Using PET-MAD-S 1.6 in UPET 0.3.1, we calculated the mean nearest-neighbour distance and formation energy of 16 crystals of space group I4/mmm, and the results are collected in the table below. The mean atomic mass needs no calculation of this kind, as it follows from the formula alone.

| crystal | mean nearest-neighbour distance (Å) | formation energy (eV/atom) | mean atomic mass (u) |
|---|---|---|---|
| Ba3Sc2S6 | 2.647 | -2.395 | 63 |
| Cs2InAgCl4F2 | 2.603 | -1.986 | 67 |
| Cs2CdSnBr2Cl4 | 2.910 | -1.662 | 80 |
| Cd3Cl4F2 | 2.340 | -1.585 | 57 |
| Ti2VC3 | 2.112 | -0.893 | 30 |
| Ta3NbC4 | 2.223 | -0.728 | 85 |
| CaAu3 | 3.013 | -0.566 | 158 |
| Cd3Te2S | 2.775 | -0.487 | 104 |
| NbGa3 | 2.682 | -0.348 | 76 |
| TiSi2 | 2.621 | -0.334 | 35 |
| Al3Mo | 2.663 | -0.321 | 44 |
| Zr2Zn | 2.919 | -0.221 | 83 |
| Al3W | 2.685 | -0.208 | 66 |
| Nb3Au2 | 2.854 | -0.178 | 135 |
| Al3Cu2 | 2.597 | -0.136 | 42 |
| Ga2TeS2 | 2.696 | -0.075 | 66 |

On the whole, crystals with a higher mean atomic mass also have a larger mean nearest-neighbour distance, though the rule is not strict. The comparison of Ta3NbC4 with Al3Mo goes against the trend. With 85 u to 44 u, Ta3NbC4 has the higher mean atomic mass, but with 2.223 Å to 2.663 Å, its mean nearest-neighbour distance is the smaller of the two. The mean nearest-neighbour distance spans the range from 2.112 Å for Ti2VC3 to 3.013 Å for CaAu3.